## Overview of the longitudinal speed of sound, bulk modulus and transverse speed of sound of crystals of space group Pmn2_1

I computed the longitudinal speed of sound, bulk modulus and transverse speed of sound of 14 crystals of space group Pmn2_1 at the PET-OMat-S level with UPET, and the table below summarizes the values.

```
crystal	longitudinal speed of sound (km/s)	bulk modulus (GPa)	transverse speed of sound (km/s)
ZrTiN	7.36	178.04	4.25
HfGeO4	6.76	206.59	3.79
HfTiN	5.95	187.63	3.40
ScNbRu2Si2	6.38	186.21	3.28
FeTeSe	5.28	114.64	3.12
NiPdSi2	5.76	149.60	2.87
FeNiGe2	5.29	138.07	2.84
NiPdSiGe	5.14	135.98	2.55
Mg2Cu2SnSb	4.44	68.32	2.42
Mg3Zn3Se4S2	4.68	52.99	2.41
NiPtSiGe	4.62	146.57	2.26
AlTlAsP	4.10	56.61	2.20
GaNiIrBi	3.82	120.53	1.85
InPd2Sb	3.63	90.83	1.61
```

- There is a general tendency for the transverse speed of sound to be higher when the longitudinal speed of sound is higher.
- For ScNbRu2Si2 and HfTiN, the trend is reversed: ScNbRu2Si2 has the higher longitudinal speed of sound of the two (6.38 km/s and 5.95 km/s), but the transverse speed of sound of ScNbRu2Si2 (3.28 km/s) is lower than that of HfTiN (3.40 km/s).
- The transverse speed of sound ranges from 1.61 km/s for InPd2Sb to 4.25 km/s for ZrTiN.